Calculated quantities: shear modulus and elastic constant C44. Set: 9 crystals of space group R3m. Method: PET-OMat-S. Program: UPET 0.3.1.

```
crystal     shear modulus (GPa)  C44 (GPa)
In4SbAsP2                  24.8      23.48
NaTiIN                     31.0      18.36
Lu3AsSe3                   26.6      27.25
Ga5Bi2Sb3                  23.9      21.16
Al5Ga2N7                  118.4     102.58
VSi4C5                    127.0      85.87
CaMgTeSe                   26.1      28.18
InPd2BiSb2                 14.8      16.44
In3Au2Sb                    7.8       8.18
```

The largest value of shear modulus is found for VSi4C5, the smallest for In3Au2Sb. The two values are 127.0 GPa and 7.8 GPa. The data show a tendency for a higher elastic constant C44 to go with a higher shear modulus.

In4SbAsP2 and NaTiIN deviate from this tendency. In4SbAsP2 has the higher elastic constant C44 of the two (23.48 GPa against 18.36 GPa), yet its shear modulus is lower than that of NaTiIN (24.8 GPa against 31.0 GPa). Averaged over the 4 crystals that contain antimony, the shear modulus is 17.8 GPa. Averaged over the rest, it is 65.8 GPa.